The table lists effective hole mass and effective electron mass for 15 crystals of space group R3m that contain sulfur, calculated with r2SCAN in VASP 6.6.1. Before this step, each structure was relaxed with PBEsol. Mean atomic mass follows directly from composition and needs no calculation.

| crystal | hole mass (mₑ) | mean atomic mass (u) | electron mass (mₑ) |
|---|---|---|---|
| Zn3Pb2SeS4 | 0.415 | 82 | 0.964 |
| Sr2SeSO2 | 0.972 | 53 | 0.666 |
| Ca2SeSO2 | 0.752 | 37 | 0.617 |
| TiSn3Se4S4 | 0.707 | 71 | 0.544 |
| LiSbSO | 0.681 | 44 | 0.510 |
| Zn3Be2SeS4 | 0.511 | 42 | 0.431 |
| Tl3SbS3 | 0.383 | 119 | 0.392 |
| Ga2CS | 0.295 | 46 | 0.331 |
| Al2CS | 0.501 | 25 | 0.328 |
| Mg5Se2S3 | 0.794 | 38 | 0.254 |
| Zn3CdSeS3 | 0.384 | 60 | 0.174 |
| MgCd3HgS5 | 0.367 | 72 | 0.149 |
| Zn5Se4S | 0.319 | 67 | 0.146 |
| Cd5Se2S3 | 0.339 | 82 | 0.131 |
| Ge4SnTe4S | 0.063 | 95 | 0.121 |

Of all entries, Sr2SeSO2 shows the largest effective hole mass (0.972 mₑ) and Ge4SnTe4S the smallest (0.063 mₑ). Effective electron mass and effective hole mass tend to rise together: where effective electron mass is larger, effective hole mass is usually larger. Zn3Pb2SeS4 and Mg5Se2S3 go against this tendency. Zn3Pb2SeS4 has the larger effective electron mass (0.964 mₑ against 0.254 mₑ), yet its effective hole mass is smaller: 0.415 mₑ against 0.794 mₑ. Mean effective hole mass: 0.802 mₑ for the 3 crystals that contain oxygen, 0.423 mₑ for the rest.